**The maximum zone-centre phonon frequency without LO shift, effective hole mass and effective electron mass of crystals that contain zinc as calculated**

This table holds calculated maximum zone-centre phonon frequency without LO shift, effective hole mass and effective electron mass for 13 crystals that contain zinc. I ran the calculations in Quantum ESPRESSO 7.5 at the PBEsol level.

| crystal | structure | max. phonon at Γ, no LO shift (cm⁻¹) | hole mass (mₑ) | electron mass (mₑ) |
|---|---|---|---|---|
| Mg2ZnCdSe4 | Pm | 305.1 | 0.3 | 0.12 |
| ZnCd3S4 | P-4m2 | 301.8 | 0.3 | 0.12 |
| ZnCd3S4 | P-43m | 297.9 | 0.3 | 0.12 |
| ZnGa2Se4 | I-4 | 254.3 | 0.3 | 0.13 |
| MgZn2CdO4 | P3m1 | 584.4 | 0.5 | 0.15 |
| Zn4SeS3 | P3m1 | 336.5 | 0.4 | 0.15 |
| ZnS | P6_3mc | 337.7 | 0.4 | 0.17 |
| ZnS | wurtzite | 339.4 | 0.4 | 0.17 |
| MgZn3O4 | P3m1 | 585.6 | 0.6 | 0.20 |
| ZnSiCS | R3m | 676.6 | 0.5 | 0.32 |
| Zn2SiO4 | I-42d | 910.9 | 2.7 | 0.33 |
| Sc2ZnO4 | spinel | 622.6 | 0.9 | 0.43 |
| MgZnAl4Te8 | F-43m | 324.6 | 0.4 | 0.61 |

The maximum zone-centre phonon frequency without LO shift of Zn2SiO4, 910.9 cm⁻¹, is the highest in the table, and that of ZnGa2Se4, 254.3 cm⁻¹, is the lowest. I find that a larger effective hole mass usually goes with a higher maximum zone-centre phonon frequency without LO shift here. One deviation concerns MgZn3O4 and ZnSiCS: with 0.6 mₑ against 0.5 mₑ, MgZn3O4 has the larger effective hole mass, yet its maximum zone-centre phonon frequency without LO shift, 585.6 cm⁻¹, is lower than the 676.6 cm⁻¹ of ZnSiCS. A mean maximum zone-centre phonon frequency without LO shift of 675.9 cm⁻¹ is found for the 4 crystals that contain oxygen, against 352.7 cm⁻¹ for the remaining ones.